Calculations with PBEsol in VASP yield the change in volume per atom and substitution energy of the 9 gallium-doped crystals that contain carbon in the table.

<table>
<tr><th>crystal</th><th>crystal structure</th><th>defect</th><th>change in volume (%)</th><th>substitution energy (eV)</th></tr>
<tr><td>Si5PbC6</td><td>Cm</td><td>Ga-doped, cell of 24 atoms</td><td>1.3</td><td>1.813</td></tr>
<tr><td>SiC</td><td>wurtzite</td><td>Ga-doped, cell of 36 atoms</td><td>1.0</td><td>2.530</td></tr>
<tr><td>TaSiC2</td><td>P3m1</td><td>Ga-doped, cell of 36 atoms</td><td>1.0</td><td>0.796</td></tr>
<tr><td>Si9GeC2</td><td>Pm</td><td>Ga-doped, cell of 24 atoms</td><td>0.7</td><td>-0.179</td></tr>
<tr><td>HfSiC2</td><td>R3m</td><td>Ga-doped, cell of 48 atoms</td><td>0.5</td><td>1.556</td></tr>
<tr><td>SnGeSiC</td><td>R3m</td><td>Ga-doped, cell of 28 atoms</td><td>0.3</td><td>0.528</td></tr>
<tr><td>Al2CS</td><td>P3m1</td><td>Ga-doped, cell of 36 atoms</td><td>0.1</td><td>0.798</td></tr>
<tr><td>Y3TlC</td><td>Pm-3m</td><td>Ga-doped, cell of 40 atoms</td><td>-0.4</td><td>0.226</td></tr>
<tr><td>MgSc6CdC2</td><td>Fm-3m</td><td>Ga-doped, cell of 40 atoms</td><td>-1.2</td><td>-2.020</td></tr>
</table>

At the extremes of substitution energy stand Ga-doped SiC with 2.530 eV and Ga-doped MgSc6CdC2 with -2.020 eV. Crystals with a larger change in volume per atom tend to have a higher substitution energy as well.

A counterexample is Ga-doped Si9GeC2, whose change in volume per atom of 0.7 % is larger than the 0.1 % of Ga-doped Al2CS, while its substitution energy, -0.179 eV, is lower than the 0.798 eV found for Ga-doped Al2CS. Also contrary to the tendency, Ga-doped TaSiC2 has a larger change in volume per atom than Ga-doped HfSiC2, 1.0 % compared with 0.5 %, while its substitution energy, at 0.796 eV, is lower than the 1.556 eV found for Ga-doped HfSiC2. Averaged over the 6 crystals that contain silicon, the substitution energy is 1.174 eV, against -0.332 eV for the rest.

Defect energies are given for neutral defects, with atoms exchanged with the pure elements.